The ionisation energy, surface energy and electron affinity of films with (010) faces

For 9 films with (010) faces, we calculated the ionisation energy, surface energy and electron affinity with PBE in GPAW 26.7.0, and the results are listed in the table.

| crystal | crystal structure | film | ionisation energy (eV) | surface energy (J/m²) | electron affinity (eV) |
|---|---|---|---|---|---|
| GaIn2Sb3(010) | Imm2 | 20.7 Å | 4.44 | 0.39 | 4.347 |
| Ga2InSb3(010) | Imm2 | 13.5 Å | 4.50 | 0.42 | 4.014 |
| InSb3Te4Se2(010) | Cm | 6.3 Å | 4.81 | 0.27 | 4.721 |
| Ga2In3As5(010) | Cm | 6.4 Å | 4.95 | 0.51 | 4.492 |
| InCuTe2(010) | C2/m | 4.1 Å | 5.26 | 0.07 | 3.731 |
| Al3As2P(010) | Imm2 | 6.0 Å | 5.41 | 0.81 | 4.929 |
| Zn2Cd3TeSe4(010) | Cm | 6.5 Å | 5.58 | 0.28 | 4.029 |
| Ag2GeS3(010) | Cmc2_1 | 7.0 Å | 5.74 | 0.18 | 4.507 |
| Zr3HfO8(010) | Immm | 10.4 Å | 6.92 | 1.03 | 4.364 |

Knowing the ionisation energy of a crystal here tells you little about its electron affinity. The mean ionisation energy is 4.79 eV for the 5 crystals that contain indium and 5.91 eV for all the others.